Using PBEsol as implemented in CP2K, we obtain the Fermi velocity, lattice parameter a and Debye temperature of 8 crystals of the CsCl type, shown in the table.

\begin{tabular}{lrrr}
\hline
crystal & mean Fermi velocity (×10⁵ m/s) & a (Å) & elastic Debye temperature (K) \\
\hline
LiHg & 12.320 & 3.269 & 185.6 \\
InPd & 10.528 & 3.262 & 230.1 \\
MnAu & 6.723 & 3.170 & 227.3 \\
TiTc & 6.228 & 3.072 & 424.1 \\
AlRu & 5.677 & 2.988 & 528.1 \\
MgRh & 5.368 & 3.119 & 388.2 \\
MnRh & 4.069 & 2.995 & 440.6 \\
LiSc & 2.504 & 3.463 & 373.4 \\
\hline
\end{tabular}

The Debye temperature ranges from 185.6 K for LiHg to 528.1 K for AlRu. Crystals with a larger lattice parameter a tend to have a lower Debye temperature, although the trend is not strict. LiSc departs from this trend: its lattice parameter a is larger than that of MnAu (3.463 Å against 3.170 Å), yet its Debye temperature is higher (373.4 K against 227.3 K).